**Table of minimum direct gap and surface energy for films with (111) faces**

The following table covers 19 films with (111) faces. The minimum direct gap and surface energy given there were calculated in GPAW 26.7.0 with PBEsol.

| crystal | crystal structure | film | minimum direct gap (eV) | surface energy (J/m²) |
|---|---|---|---|---|
| Cs2HfCl6(111) | Fm-3m | 5.9 Å | 4.258 | 0.062 |
| Cs2TeI6(111) | Fm-3m | 20.1 Å | 1.256 | 0.061 |
| Cs2GeCl6(111) | Fm-3m | 11.8 Å | 2.293 | 0.073 |
| Ca2OsH6(111) | Fm-3m | 12.4 Å | 2.694 | 0.589 |
| Li2S(111) | antifluorite | 16.4 Å | 3.564 | 0.381 |
| SrF2(111) | fluorite | 16.6 Å | 6.590 | 0.377 |
| Rb2PdCl6(111) | Fm-3m | 11.4 Å | 1.375 | 0.081 |
| CaF2(111) | fluorite | 12.5 Å | 7.025 | 0.415 |
| Ag2O(111) | Pn-3m | 10.9 Å | 0.387 | 0.594 |
| Rb2SnBr6(111) | Fm-3m | 6.1 Å | 1.705 | 0.059 |
| SrCl2(111) | fluorite | 8.0 Å | 5.525 | 0.203 |
| Cs2TeCl6(111) | Fm-3m | 6.0 Å | 2.966 | 0.061 |
| Na2O(111) | antifluorite | 12.8 Å | 1.673 | 0.372 |
| Rb2TiCl6(111) | Fm-3m | 5.7 Å | 2.307 | 0.069 |
| Mg2Sn(111) | antifluorite | 3.9 Å | 0.829 | 0.573 |
| SnF2(111) | fluorite | 16.7 Å | 3.150 | 0.100 |
| Rb2SnCl6(111) | Fm-3m | 11.7 Å | 2.660 | 0.063 |
| Mg2Ge(111) | antifluorite | 18.4 Å | 0.826 | 0.646 |
| PbF2(111) | fluorite | 17.0 Å | 4.152 | 0.221 |

The minimum direct gap ranges from 0.387 eV for Ag2O(111) to 7.025 eV for CaF2(111). Across these crystals, the surface energy and the minimum direct gap vary without any clear relation to each other. Of the crystals in the table, 4 contain fluorine. Their mean minimum direct gap is 5.229 eV, while that of the others is 2.288 eV. Li2S(111) and SrF2(111) have nearly the same surface energy (0.381 J/m² and 0.377 J/m²) but clearly different values of minimum direct gap (3.564 eV and 6.590 eV).